The table below lists the elastic constant C33, elastic constant C12, Young's modulus and mean nearest-neighbour distance of 14 crystals of space group P3m1 that contain silver. All values were calculated with SevenNet-l3i5 in SevenNet 0.13.0.

| crystal | C33 (GPa) | C12 (GPa) | Young's modulus (GPa) | mean nearest-neighbour distance (Å) |
|---|---|---|---|---|
| AlCo2Ag2P | 77.4 | 90.21 | 73 | 2.367 |
| Al6CoCu2Ag | 141.3 | 95.47 | 92 | 2.453 |
| Al3NiAg | 157.1 | 95.37 | 103 | 2.502 |
| AlCo2Ag2Bi | 77.7 | 71.52 | 39 | 2.531 |
| Al7Co4Ag3 | 209.8 | 99.99 | 92 | 2.532 |
| AlCo2Ag2Sb | 84.8 | 90.50 | 53 | 2.537 |
| Al3CuAg | 100.9 | 80.80 | 46 | 2.550 |
| Ni2AgSn2 | 148.0 | 91.00 | 76 | 2.606 |
| CoCuAgIr | 265.8 | 174.76 | 166 | 2.631 |
| Cu2AgAuSn4 | 95.2 | 65.95 | 43 | 2.682 |
| YAgSe2 | 51.0 | 39.93 | 25 | 2.740 |
| CuAgSn3 | 61.5 | 55.22 | 22 | 2.797 |
| AgAuSn2 | 87.0 | 60.13 | 35 | 2.861 |
| AgSbTeSe | 79.6 | 44.61 | 16 | 2.959 |

Of all the crystals in the table, CoCuAgIr has the highest elastic constant C12, 174.76 GPa, and YAgSe2 has the lowest, 39.93 GPa. Crystals with a higher elastic constant C12 mostly have a higher Young's modulus as well. Here is one case that does not fit: the elastic constant C12 is 99.99 GPa for Al7Co4Ag3 and 95.37 GPa for Al3NiAg, while the Young's modulus is 92 GPa for Al7Co4Ag3 and 103 GPa for Al3NiAg, so Al7Co4Ag3 has the lower Young's modulus of the two. If you take only the 6 crystals that contain cobalt, their elastic constant C12 averages 103.74 GPa, compared with 66.63 GPa for the rest.